I ran MACE-MPA-0 calculations in MACE for 9 crystals of space group I-4m2 that contain platinum, and the table below gives the formation energy, density and lattice parameter a that came out of them. The column with the mean atomic mass needs no calculation, as it is fixed by the formula.

| crystal | mean atomic mass (u) | formation energy (eV/atom) | density (g/cm³) | a (Å) |
|---|---|---|---|---|
| Cu2AgPt | 108 | -0.0114 | 12.347 | 3.82 |
| PtSiGe | 99 | -0.0542 | 9.530 | 3.79 |
| LaFePtSn2 | 125 | -0.4748 | 9.233 | 4.48 |
| NbAl2Pt | 85 | -0.5859 | 9.081 | 3.83 |
| BaCoPtAs2 | 108 | -0.6226 | 8.361 | 4.15 |
| LaFePtGe2 | 107 | -0.6857 | 9.478 | 4.20 |
| YGa3Pt | 99 | -0.7124 | 8.937 | 4.10 |
| SmGa3Pt | 111 | -0.7373 | 9.818 | 4.15 |
| HfCoPtSi2 | 98 | -0.7905 | 11.152 | 3.80 |

- The largest lattice parameter a belongs to LaFePtSn2 and the smallest lattice parameter a belongs to PtSiGe, with values of 4.48 Å and 3.79 Å.
- The lattice parameter a follows the mean atomic mass fairly well, in the sense that crystals whose mean atomic mass is higher mostly have a larger lattice parameter a too.
- PtSiGe and NbAl2Pt go against the trend. With a mean atomic mass of 99 u, PtSiGe lies above NbAl2Pt at 85 u, while its lattice parameter a is smaller, at 3.79 Å against 3.83 Å.
- Cu2AgPt is likewise out of line when set next to YGa3Pt. It has the higher mean atomic mass of the two (108 u, against 99 u for YGa3Pt), while its lattice parameter a of 3.82 Å is smaller than the 4.10 Å found for YGa3Pt.